Results for point defects in crystals that contain oxygen: maximum shift of a host atom, outward shift of the neighbours, defect formation energy and maximum gap near the Fermi level

Runs with PBEsol in the unnamed code give the maximum shift of a host atom, outward shift of the neighbours, defect formation energy and maximum gap near the Fermi level of 9 point defects in crystals that contain oxygen shown below.

| crystal | crystal structure | defect | max. shift of a host atom (Å) | mean outward shift of neighbours (Å) | defect formation energy (eV) | max. gap near the Fermi level (eV) |
|---|---|---|---|---|---|---|
| GeSn3O8 | Cmmm | O vacancy (site 1 of 3), cell of 47 atoms | 0.2 | −0.088 | 3.995 | 1.36 |
| Y3Sc2Al3O12 | Ia-3d | Y-on-Sc antisite, cell of 80 atoms | 0.1 | 0.110 | 0.619 | 4.30 |
| SrTiO3 | I4/mcm | O vacancy (6-fold site), cell of 39 atoms | 0.2 | 0.141 | 5.288 | 2.24 |
| Na2NiO2 | Immm | Ni vacancy, cell of 34 atoms | 0.3 | 0.284 | 2.377 | 0.79 |
| InHO2 | Pmn2_1 | O vacancy (site 2 of 2), cell of 31 atoms | 0.1 | 0.061 | 4.119 | 1.56 |
| Al2O3 | R3m | Al vacancy (5-fold site), cell of 34 atoms | 0.2 | 0.052 | 3.934 | 3.76 |
| NaCoO2 | R-3m | Na vacancy, cell of 27 atoms | 0.1 | 0.032 | 1.504 | 0.76 |
| Ba3MgTaNbO9 | P3m1 | O vacancy (next to 1 Mg and 1 Ta), cell of 29 atoms | 0.1 | 0.069 | 6.392 | 2.34 |
| CaCO3 | R-3c | O vacancy, cell of 39 atoms | 0.3 | −0.285 | 4.990 | 3.22 |

The largest maximum gap near the Fermi level belongs to the Y-on-Sc antisite in Y3Sc2Al3O12 (4.30 eV), the smallest to the Na vacancy in NaCoO2 (0.76 eV). Sorted by maximum gap near the Fermi level, the crystals show no clear pattern in defect formation energy.

Each defect is neutral. Atoms removed or added are exchanged with the pure elements.